The table below lists the density of states near the Fermi level and volume per atom of 9 crystals that contain calcium. All values were calculated with PBEsol in GPAW.

```
crystal        structure  DOS within 0.2 eV of the Fermi level (states/eV per atom)  volume per atom (Å³)
CaIn2           P6_3/mmc                                                       0.17                25.964
CaRh2Ge2          I4/mmm                                                       0.33                17.650
CaPd2As2          I4/mmm                                                       0.37                18.630
CaPd           CsCl type                                                       0.39                21.009
BaCaCd2Si2          Pmm2                                                       0.42                26.474
CaAg                Cmcm                                                       0.58                25.866
CaHgBi      half-Heusler                                                       0.67                30.450
CaBAs               C2/m                                                       0.72                20.545
CaRh2O6            P-31m                                                       0.82                12.455
```

For these crystals, the volume per atom and the density of states near the Fermi level appear to vary independently of each other. The volume per atom hardly distinguishes CaIn2 (25.964 Å³) from CaAg (25.866 Å³), but the density of states near the Fermi level does: 0.17 states/eV per atom against 0.58 states/eV per atom.